Table of Poisson's ratio, elastic constant C12 and mean nearest-neighbour distance for crystals of four elements

All 9 crystals of four elements in the table were calculated in UPET with PET-OMat-S+D3(BJ), and the Poisson's ratio, elastic constant C12 and mean nearest-neighbour distance given are the resulting values.

| crystal | structure | Poisson's ratio | C12 (GPa) | mean nearest-neighbour distance (Å) |
|---|---|---|---|---|
| ScAsTeSe2 | R3m | 0.2371 | 29 | 2.72 |
| MgZn2Cd2Te5 | R3m | 0.3468 | 32 | 2.71 |
| GaTlTeSe | P-6m2 | 0.2627 | 20 | 2.70 |
| TiSn2Se3S3 | P3m1 | 0.2758 | 39 | 2.58 |
| Sc4CdAs4S | R3m | 0.4669 | 55 | 2.57 |
| Mo4Te3Se4S | P3m1 | 0.2532 | 49 | 2.56 |
| GaInSeS | P-6m2 | 0.2692 | 25 | 2.51 |
| ZrVSnS6 | P3m1 | 0.2419 | 34 | 2.50 |
| ZnAlGaSe4 | I-4 | 0.2395 | 30 | 2.42 |

ScAsTeSe2 has the largest mean nearest-neighbour distance in the table, at 2.72 Å, while ZnAlGaSe4 has the smallest mean nearest-neighbour distance, at 2.42 Å. Knowing the mean nearest-neighbour distance of a crystal in this table tells one little about its Poisson's ratio. Sc4CdAs4S and Mo4Te3Se4S have almost the same mean nearest-neighbour distance (2.57 Å and 2.56 Å), but their Poisson's ratio differs clearly: 0.4669 against 0.2532.